# Calculated maximum zone-centre phonon frequency without LO shift, density of states near the Fermi level and formation energy, crystals of three elements

I computed maximum zone-centre phonon frequency without LO shift, density of states near the Fermi level and formation energy for 10 crystals of three elements with PBEsol, using the unnamed code. The results are in the table. The mean atomic mass is not computed. I derived it from the formula.

\begin{tabular}{lrrrr}
\hline
crystal & mean atomic mass (u) & max. phonon at Γ, no LO shift (cm⁻¹) & DOS within 0.2 eV of the Fermi level (states/eV per atom) & formation energy (eV/atom) \\
\hline
Hf4CN2 (I-4m2) & 108 & 590.02 & 0.56 & -1.3702 \\
La2Pd2Bi (P4/mbm) & 140 & 153.59 & 0.67 & -0.8945 \\
SrGa2Pt3 (P6/mmm) & 135 & 242.92 & 0.26 & -0.8698 \\
TiNbC2 (I4\_1/amd) & 41 & 633.60 & 0.29 & -0.8199 \\
Hf2WC3 (I4/mmm) & 96 & 698.06 & 0.35 & -0.6208 \\
TiWC (R3m) & 81 & 703.25 & 0.69 & -0.4328 \\
TiWC (I-4m2) & 81 & 812.85 & 0.56 & -0.4238 \\
Mn3AlIr4 (Im-3m) & 120 & 320.01 & 0.65 & -0.2848 \\
GaIn3Te4 (P-1) & 116 & 129.16 & 0.43 & -0.2652 \\
CoRuMo2 (P4/mmm) & 88 & 253.54 & 0.93 & 0.0487 \\
\hline
\end{tabular}

Of all entries, TiWC (I-4m2) has the highest maximum zone-centre phonon frequency without LO shift (812.85 cm⁻¹) and GaIn3Te4 the lowest (129.16 cm⁻¹). The maximum zone-centre phonon frequency without LO shift and the mean atomic mass tend to move in opposite directions here. Compare Hf4CN2 and CoRuMo2. The maximum zone-centre phonon frequency without LO shift of Hf4CN2 is higher (590.02 cm⁻¹ against 253.54 cm⁻¹), but its mean atomic mass, 108 u, is higher than that of CoRuMo2, 88 u. SrGa2Pt3 and GaIn3Te4 break the tendency too. SrGa2Pt3 has the higher maximum zone-centre phonon frequency without LO shift (242.92 cm⁻¹ against 129.16 cm⁻¹), yet its mean atomic mass is higher (135 u against 116 u).